### Calculated defect formation energy, gap between filled and empty levels and maximum atomic spin moment of point defects in crystals that contain fluorine

For this exercise we computed the defect formation energy, gap between filled and empty levels and maximum atomic spin moment of 9 point defects in crystals that contain fluorine with r2SCAN, using VASP, and collected the results in the following table.

| crystal | crystal structure | defect | defect formation energy (eV) | gap between filled and empty levels (eV) | max. spin moment of an atom (μB) |
|---|---|---|---|---|---|
| Cs3AlF6 | Fm-3m | Al vacancy, cell of 39 atoms | 17.912 | 0.64 | 0.38 |
| BaAlBO3F2 | P-62c | Al vacancy, cell of 47 atoms | 12.868 | 0.89 | 0.66 |
| Sc3C2F | P-3m1 | Sc vacancy (6-fold site), cell of 23 atoms | 8.873 | 0.00 | 0.35 |
| LiF | rock salt | Li vacancy, cell of 31 atoms | 7.485 | 0.00 | 0.09 |
| RbBe2BO3F2 | R32 | F vacancy, cell of 35 atoms | 7.027 | 1.11 | 0.15 |
| LaOF | R-3m | F vacancy, cell of 23 atoms | 6.727 | 1.02 | 0.07 |
| AlF3 | ReO3 type | H interstitial, cell of 33 atoms | 2.457 | 4.77 | 0.39 |
| BaLiF3 | cubic perovskite | F interstitial, cell of 41 atoms | 1.532 | 1.51 | 0.44 |
| CsRbKCrF6 | F-43m | Cs-on-Rb antisite, cell of 40 atoms | -0.145 | 3.59 | 2.85 |

On the whole, the gap between filled and empty levels falls as the defect formation energy rises: where the defect formation energy is higher, the gap between filled and empty levels is usually smaller. You can see an exception in the Al vacancy in BaAlBO3F2 and the Li vacancy in LiF: the Al vacancy in BaAlBO3F2 has the higher defect formation energy of the two, 12.868 eV compared with 7.485 eV, and still its gap between filled and empty levels (0.89 eV) is larger than that of the Li vacancy in LiF (0.00 eV). The defects are taken to be neutral, with energies given for atoms exchanged with the pure elements.